**Computed density of states near the Fermi level and volume per atom for crystals of space group P3m1**

Calculated density of states near the Fermi level and volume per atom (method LDA, code VASP 6.6.1) are tabulated for 12 crystals of space group P3m1. Densities from LDA are usually slightly high, because its volumes are usually slightly small.

| crystal | DOS within 0.2 eV of the Fermi level (states/eV per atom) | volume per atom (Å³) |
|---|---|---|
| Si3Sn2C | 0.330 | 20.762 |
| MoSnSeS3 | 0.296 | 19.619 |
| Re2Se3S | 0.679 | 18.131 |
| TaWMo3P5 | 0.390 | 14.257 |
| Al3CoCu | 0.267 | 13.492 |
| HfMoPC | 0.425 | 13.219 |
| AlB3As3N | 0.282 | 13.188 |
| Ta3Nb3C4 | 0.587 | 12.881 |
| NiIrRu2 | 0.968 | 12.725 |
| TaNbCr2Al2C2 | 0.522 | 12.351 |
| TiWN | 0.395 | 11.739 |
| TaNbVN3 | 0.128 | 9.794 |

NiIrRu2 has the highest density of states near the Fermi level in the table (0.968 states/eV per atom), and TaNbVN3 has the lowest density of states near the Fermi level (0.128 states/eV per atom). There is no clear relation between volume per atom and density of states near the Fermi level in this table.

With almost equal volumes per atom, 12.881 Å³ and 12.725 Å³, Ta3Nb3C4 and NiIrRu2 still differ clearly in density of states near the Fermi level: 0.587 states/eV per atom against 0.968 states/eV per atom. Splitting the table into the 3 crystals that contain nitrogen and the rest gives mean densities of states near the Fermi level of 0.268 states/eV per atom and 0.496 states/eV per atom.